**Elastic constant C13 and elastic constant C44 of crystals of space group P6_3/mmc**

Listed below are the elastic constant C13 and elastic constant C44 of 9 crystals of space group P6_3/mmc, as calculated using PBEsol and the VASP 6.6.1 code.

| crystal | C13 (GPa) | C44 (GPa) |
|---|---|---|
| LaAl3C3 | 70.8 | 128 |
| Cs2Pt | 10.1 | 11 |
| GaBiO3 | 147.0 | 89 |
| SrAl2As2 | 32.3 | 37 |
| Hf2InN | 109.0 | 104 |
| LiTaTe2 | 36.1 | 36 |
| KZnP | 10.9 | 18 |
| Nb2RuC | 167.0 | 62 |
| Ca3BPO3 | 31.8 | 36 |

Of all entries, Nb2RuC shows the highest elastic constant C13, 167.0 GPa, and Cs2Pt the lowest, 10.1 GPa. In general, a higher elastic constant C44 is accompanied by a higher elastic constant C13. One departure from the trend involves LaAl3C3 and Nb2RuC: LaAl3C3 has the higher elastic constant C44 of the two (128 GPa versus 62 GPa) but the lower elastic constant C13 (70.8 GPa versus 167.0 GPa).